## Computed ionisation energy and minimum direct gap, films with (001) faces

For each of 6 films with (001) faces, the ionisation energy and minimum direct gap were calculated with PBE+D4 using CP2K and are given in the table below. The crystal structures were relaxed beforehand with a different method, PBEsol.

```
crystal,crystal structure,film,ionisation energy (eV),minimum direct gap (eV)
Na2S(001),Pnma,16.6 Å,3.9,1.882
SrO(001),rock salt,10.3 Å,3.5,2.614
AlN(001),rock salt,10.1 Å,4.9,3.564
Li2HIO(001),Pnma,9.7 Å,5.8,3.879
CsCNO(001),Pnma,11.2 Å,5.6,4.523
KF(001),rock salt,10.6 Å,6.0,5.331
```

Sorting by ionisation energy shows a tendency: a higher ionisation energy is usually paired with a larger minimum direct gap. Compare Na2S(001) and SrO(001). The ionisation energy is 3.9 eV for Na2S(001) and 3.5 eV for SrO(001), and the minimum direct gap is 1.882 eV for Na2S(001) and 2.614 eV for SrO(001). The crystal with the higher ionisation energy thus has the smaller minimum direct gap, against the tendency. KF(001) has the largest minimum direct gap in the table, 5.331 eV, and Na2S(001) the smallest, 1.882 eV.